All values in the table come from rigid-ion Morse calculations in LAMMPS, and they cover the outward shift of the neighbours and maximum shift of a host atom of 14 point defects in crystals that contain silicon.

| crystal | crystal structure | defect | mean outward shift of neighbours (Å) | max. shift of a host atom (Å) |
|---|---|---|---|---|
| SnSiO4 | Cmmm | Si-on-Sn antisite, +1.5% biaxial strain in the (001) plane, cell of 24 atoms | −0.14 | 0.303 |
| BaTiSi3O9 | P-6c2 | Ti-on-Si antisite, cell of 28 atoms | 0.15 | 0.174 |
| MgZnSi2O6 | R3 | Zn-on-Mg antisite, cell of 40 atoms | −0.02 | 0.030 |
| CaTiSiO5 | C2/c | Ti-on-Si antisite, cell of 32 atoms | 0.14 | 0.154 |
| TiSi2GeO8 | Immm | Ti-on-Si antisite, cell of 36 atoms | 0.07 | 0.088 |
| Si3GeO8 | C2 | Ge-on-Si antisite (site 2 of 2), cell of 24 atoms | 0.10 | 0.124 |
| ZrSiO4 | I4_1/a | Zr-on-Si antisite, cell of 24 atoms | 0.33 | 0.397 |
| SiGe3O8 | C2/m | Ge-on-Si antisite, cell of 48 atoms | 0.04 | 0.043 |
| Mg2SiGeO6 | R3 | Si-on-Ge antisite, cell of 40 atoms | −0.04 | 0.079 |
| SiGeSn2O8 | Cmm2 | Si-on-Ge antisite, cell of 48 atoms | −0.04 | 0.048 |
| Zr2SiGeO8 | I-4 | Ge-on-Zr antisite (site 1 of 2), cell of 24 atoms | −0.05 | 0.214 |
| TiSiO4 | F-43m | Si-on-Ti antisite, cell of 24 atoms | −0.14 | 0.139 |
| SiGeO4 | Pmmm | Ge-on-Si antisite (site 1 of 2), cell of 36 atoms | 0.04 | 0.043 |
| Si2GeSnO8 | Cmm2 | Sn-on-Si antisite (site 1 of 2), cell of 24 atoms | 0.13 | 0.176 |

Looking at maximum shift of a host atom, the Zr-on-Si antisite in ZrSiO4 comes out highest at 0.397 Å and the Zn-on-Mg antisite in MgZnSi2O6 lowest at 0.030 Å. The outward shift of the neighbours and the maximum shift of a host atom don't seem to be related in any clear way here. Taking the 8 crystals that contain germanium, the mean maximum shift of a host atom is 0.102 Å, against 0.200 Å for the rest.